## Change in volume per atom and distance to the site's neighbours of point defects in crystals that contain oxygen

Calculated values of the change in volume per atom and distance to the site's neighbours for 21 point defects in crystals that contain oxygen are collected in the table. The calculations used CHGNet 0.3.0 in the chgnet package.

| crystal | crystal structure | defect | change in volume (%) | mean distance to neighbours (Å) |
|---|---|---|---|---|
| NbInO4 | P2/c | Zn-doped, cell of 24 atoms | -1.6 | 2.18 |
| Nb2O5 | C2/c | Sn-doped, cell of 28 atoms | 0.4 | 2.08 |
| In2Cd3SnO8 | Cm | Hg-doped, cell of 28 atoms | 1.5 | 2.57 |
| BeO | wurtzite | 6.25% P | 8.7 | 1.98 |
| ZrHfO4 | P2_1/m | 12.5% F | 1.8 | 2.19 |
| SrCuO2 | P4/mmm | Cr-doped, cell of 32 atoms | 0.7 | 2.02 |
| Ti2CoNiO6 | R3 | Al-doped, cell of 40 atoms | -1.1 | 1.96 |
| MgZn7O8 | Amm2 | 12.5% N | 0.6 | 2.01 |
| AlInO3 | R3c | Zn-doped, cell of 40 atoms | 2.8 | 2.13 |
| SrTiO3 | I4/mcm | V-doped, cell of 40 atoms | -1.7 | 2.74 |
| TiSiO4 | C2 | 4.17% N, +0.5% biaxial strain in the (110) plane | 0.4 | 1.74 |
| HfTi3O8 | Immm | V-doped, cell of 36 atoms | -0.2 | 1.97 |
| VO2 | P4_2/mnm | 12.5% W | 3.5 | 1.95 |
| CuRhO2 | R-3m | Pd-doped, cell of 28 atoms | 1.0 | 2.14 |
| TaNbO5 | Pmn2_1 | 10% N | 1.4 | 2.01 |
| Hf3TiO8 | P-43m | La-doped, cell of 48 atoms | 2.5 | 2.24 |
| BaCuO2 | Cmcm | 25% N | 1.9 | 1.86 |
| BiFeO3 | R3c | Ni-doped, cell of 30 atoms | -0.5 | 2.10 |
| CaCd5O6 | C2/m | S-doped, cell of 24 atoms | 5.0 | 2.59 |
| SrCeO3 | P3m1 | K-doped, cell of 30 atoms | 1.6 | 2.82 |
| SrCu2O2 | I4_1/amd | 12.5% N | -0.2 | 1.81 |

- Looking at the distance to the site's neighbours column, the largest value belongs to K-doped SrCeO3 (2.82 Å) and the smallest to TiSiO4 with 4.17% N (1.74 Å).
- In this table, no clear link between the distance to the site's neighbours and the change in volume per atom can be seen.
- The distance to the site's neighbours of BeO with 6.25% P (1.98 Å) is close to that of TaNbO5 with 10% N (2.01 Å). Their change in volume per atom, however, differs clearly: 8.7 % for BeO with 6.25% P, 1.4 % for TaNbO5 with 10% N.